Point defects in crystals that contain germanium: calculated distance to the site's neighbours and change in volume per atom

We report the distance to the site's neighbours and change in volume per atom of 19 point defects in crystals that contain germanium, calculated at the r2SCAN level with VASP.

<table>
<tr><th>crystal</th><th>crystal structure</th><th>defect</th><th>mean distance to neighbours (Å)</th><th>change in volume (%)</th></tr>
<tr><td>Ge3Sn</td><td>P-6m2</td><td>12.5% Bi</td><td>2.78</td><td>1.28</td></tr>
<tr><td>NaGe5</td><td>P-42_1m</td><td>10% In</td><td>2.94</td><td>4.74</td></tr>
<tr><td>Si3Ge5Sn2</td><td>R3m</td><td>16.7% Ga</td><td>2.42</td><td>−1.97</td></tr>
<tr><td>MgGeAs2</td><td>I-42d</td><td>Si-doped, cell of 32 atoms</td><td>2.36</td><td>−0.66</td></tr>
<tr><td>SiGe7</td><td>P3m1</td><td>3.57% Ga</td><td>2.42</td><td>−0.02</td></tr>
<tr><td>SiGe4Sn</td><td>P3m1</td><td>As-doped, cell of 24 atoms</td><td>2.59</td><td>0.91</td></tr>
<tr><td>Cu2HgGeS4</td><td>I-42m</td><td>Au-doped, cell of 32 atoms</td><td>2.49</td><td>−0.90</td></tr>
<tr><td>SiGe2Sn</td><td>Pmm2</td><td>16.7% As</td><td>2.50</td><td>1.53</td></tr>
<tr><td>GeSn3O8</td><td>Pmmm</td><td>Bi-doped, cell of 24 atoms</td><td>2.16</td><td>3.51</td></tr>
<tr><td>Ni3Ge</td><td>Cu3Au type</td><td>25% Ga</td><td>2.50</td><td>0.03</td></tr>
<tr><td>Nb3Ge</td><td>Pm-3n</td><td>25% Ga</td><td>2.89</td><td>0.18</td></tr>
<tr><td>SiGe3O8</td><td>P2/m</td><td>6.25% F</td><td>2.03</td><td>3.90</td></tr>
<tr><td>Si2GeSn</td><td>P3m1</td><td>25% Bi</td><td>2.76</td><td>2.46</td></tr>
<tr><td>SiGe2SnO8</td><td>C2/m</td><td>6.25% Cl</td><td>2.38</td><td>11.27</td></tr>
<tr><td>GeSnPb2</td><td>R3m</td><td>25% Sb</td><td>2.99</td><td>3.48</td></tr>
<tr><td>Ti5W3Si6Ge2</td><td>Pmm2</td><td>16.7% As</td><td>2.85</td><td>1.45</td></tr>
<tr><td>Ge4SnTe5</td><td>Cm</td><td>20% Bi</td><td>3.10</td><td>0.58</td></tr>
<tr><td>Si3GeC2</td><td>C222</td><td>Bi-doped, cell of 24 atoms</td><td>2.49</td><td>2.84</td></tr>
<tr><td>SiGe5</td><td>P3m1</td><td>As-doped, cell of 36 atoms</td><td>2.52</td><td>0.97</td></tr>
</table>

No clear relationship between the change in volume per atom and the distance to the site's neighbours emerges from this table. Across the table, the change in volume per atom spans from −1.97 % in Si3Ge5Sn2 with 16.7% Ga up to 11.27 % in SiGe2SnO8 with 6.25% Cl.